Table of band gaps for crystals of space group P312

The table below gives the band gaps of 7 crystals of space group P312, calculated with PBEsol in SIESTA. For the structures themselves, I relied on an earlier relaxation with r2SCAN. I should add that the mean atomic mass comes from the formula, not from the calculations.

\begin{tabular}{lrr}
\hline
crystal & mean atomic mass (u) & band gap (eV) \\
\hline
SiGeO4 & 27.5 & 4.391 \\
KMgNiIO6 & 34.5 & 1.374 \\
KLiMnCl6 & 34.9 & 1.497 \\
KNaMnCl6 & 36.6 & 1.487 \\
KMnAgCl6 & 46.1 & 0.603 \\
ZrHfMo4N6 & 61.5 & 0.000 \\
Zr6CO & 71.9 & 0.000 \\
\hline
\end{tabular}

Crystals with a larger band gap tend, on the whole, to have a lower mean atomic mass. An exception can be seen in KLiMnCl6, whose band gap (1.497 eV) is larger than that of KMgNiIO6 (1.374 eV), while its mean atomic mass (34.9 u) is higher than that of KMgNiIO6 (34.5 u).

I should add that these calculations say nothing about whether every one of these crystals can be made. Some are known only on paper.